I used UPET with PET-OMAD-S to calculate the defect formation energy and maximum shift of a host atom of 11 point defects in crystals that contain niobium. The table collects the results.

```
crystal   crystal structure                                             defect  defect formation energy (eV)  max. shift of a host atom (Å)
Nb6InSn                Pm-3                In-on-Sn antisite, cell of 32 atoms                           0.8                          0.009
NbW4                 I4/mmm                 W-on-Nb antisite, cell of 25 atoms                           0.1                          0.016
NbAl10Mo                R-3                Mo-on-Nb antisite, cell of 48 atoms                           0.1                          0.024
NbAl10W                P312         Al vacancy (site 3 of 5), cell of 35 atoms                           1.8                          0.051
TaNbC2               P4/mmm                       Nb vacancy, cell of 31 atoms                           4.4                          0.051
NbPd3                I4/mmm  Nb-on-Pd antisite (site 2 of 2), cell of 36 atoms                           0.6                          0.100
Nb3Ag                  P2/m         Nb vacancy (site 1 of 2), cell of 31 atoms                           1.9                          0.111
Nb5Si3             P6_3/mcm         Nb vacancy (8-fold site), cell of 31 atoms                           2.2                          0.126
NbSiC2               P6_3mc                       Nb vacancy, cell of 31 atoms                           3.8                          0.225
TaNbN2                 Pmma                   N interstitial, cell of 33 atoms                           3.9                          0.643
Nb2Se3               P2_1/m                  Se interstitial, cell of 31 atoms                           2.9                          0.990
```

In most pairs of crystals, the one with the higher defect formation energy also has the larger maximum shift of a host atom. I note the Nb vacancy in TaNbC2 and the Nb vacancy in Nb5Si3 as one departure from the rule. The defect formation energy of the Nb vacancy in TaNbC2 (4.4 eV) is higher than that of the Nb vacancy in Nb5Si3 (2.2 eV), and still its maximum shift of a host atom, 0.051 Å, is smaller than 0.126 Å. The same break occurs between the In-on-Sn antisite in Nb6InSn and the Mo-on-Nb antisite in NbAl10Mo, too. In my data the In-on-Sn antisite in Nb6InSn has a defect formation energy of 0.8 eV and the Mo-on-Nb antisite in NbAl10Mo one of 0.1 eV, so the defect formation energy of the In-on-Sn antisite in Nb6InSn is higher. Even so, the maximum shift of a host atom of the In-on-Sn antisite in Nb6InSn comes out at 0.009 Å, which is smaller than the 0.024 Å of the Mo-on-Nb antisite in NbAl10Mo.

The defects carry no charge, and each energy assumes that atoms are exchanged with the pure elements.